### Comparing minimum direct gap, mean nearest-neighbour distance and shear modulus across crystals that contain gallium

In this example we look at 11 crystals that contain gallium. For each of them the table gives the minimum direct gap, mean nearest-neighbour distance and shear modulus, all calculated with LDA using SIESTA 5.4.2.

```
crystal            minimum direct gap (eV)  mean nearest-neighbour distance (Å)  shear modulus (GPa)
Y2GaInN4 (P2/m)                      1.827                               2.2824                 71.7
Ga4SbP3 (Amm2)                       0.153                               2.3803                 46.3
AlGaS3 (R32)                         1.567                               2.3690                 46.1
GaIn3Te2Se2 (Cm)                     0.161                               2.6347                 14.6
MgGa4CdO8 (F-43m)                    2.423                               2.0003                 66.6
GaAlP2 (P-4m2)                       1.542                               2.3515                 50.3
AlGa2InO6 (R3)                       2.976                               1.9254                 99.2
GaS (R-3m)                           1.594                               2.3298                 24.0
LiGaS2 (P3m1)                        0.645                               2.2400                 19.2
AlGaSbP (Pmm2)                       0.404                               2.4534                 38.7
GaAgTe2 (I-42d)                      0.273                               2.6466                 18.9
```

As a rule of thumb for this table, a larger minimum direct gap mostly comes with a higher shear modulus, even if not every pair of crystals follows it. The comparison of LiGaS2 with Ga4SbP3 goes against the trend. Although LiGaS2 has the larger minimum direct gap of the two, 0.645 eV rather than 0.153 eV, its shear modulus is lower: 19.2 GPa against 46.3 GPa.